Surface energy and mean nearest-neighbour distance of films with (010) faces that contain nickel

What follows is a table of surface energy and mean nearest-neighbour distance for 8 films with (010) faces that contain nickel, computed with LDA in SIESTA.

| crystal | crystal structure | film | surface energy (J/m²) | mean nearest-neighbour distance (Å) |
|---|---|---|---|---|
| CoNiSi2(010) | Pmn2_1 | 5.2 Å | 3.16 | 2.250 |
| NiPdSi2(010) | Pmn2_1 | 10.9 Å | 2.16 | 2.316 |
| NiPtSiGe(010) | Pmc2_1 | 11.8 Å | 2.22 | 2.325 |
| NiPtGe2(010) | P2_1/m | 5.4 Å | 1.80 | 2.344 |
| FeNiPd(010) | Imm2 | 3.5 Å | 2.86 | 2.375 |
| ZrNiSi2(010) | Pmn2_1 | 11.4 Å | 2.55 | 2.409 |
| VNi2(010) | Immm | 5.3 Å | 3.75 | 2.432 |
| TiNiGe2(010) | Pmn2_1 | 11.5 Å | 1.49 | 2.445 |

The mean nearest-neighbour distance is largest for TiNiGe2(010) (2.445 Å) and smallest for CoNiSi2(010) (2.250 Å). In this table the surface energy and the mean nearest-neighbour distance show no clear relation to each other.